## Minimum direct gaps of crystals of three elements from calculation

The following table gives calculated values of minimum direct gaps for 14 crystals of three elements. The calculations were carried out in FLEUR at the PBE level. All calculations start from crystal structures that had been relaxed beforehand with PBEsol. No calculation was needed for the mean atomic mass, which is obtained directly from the chemical formula.

| crystal | structure | minimum direct gap (eV) | mean atomic mass (u) |
|---|---|---|---|
| NaHF2 | R-3m | 7.133 | 15.50 |
| VGaO4 | Cmmm | 0.453 | 30.78 |
| MgGeN2 | R3m | 0.280 | 31.24 |
| CuRhO2 | R-3m | 1.069 | 49.61 |
| ZrSnO3 | cubic perovskite | 1.769 | 51.59 |
| KTaO3 | cubic perovskite | 2.828 | 53.61 |
| HfSnO4 | R-3m | 2.889 | 60.20 |
| PbTiO3 | cubic perovskite | 1.615 | 60.61 |
| Ga4SbP3 | P-43m | 0.431 | 61.70 |
| La2Br3F3 | P-6 | 3.670 | 71.82 |
| VFeSb | half-Heusler | 1.000 | 76.18 |
| BaPbO3 | Imma | 0.261 | 78.51 |
| LuAgS2 | I4_1/amd | 2.535 | 86.74 |
| Cs2SnBr6 | Fm-3m | 1.343 | 95.99 |

Sorting the crystals by mean atomic mass does not bring their minimum direct gap into any recognizable order. The minimum direct gap spans a range from 0.261 eV for BaPbO3 up to 7.133 eV for NaHF2.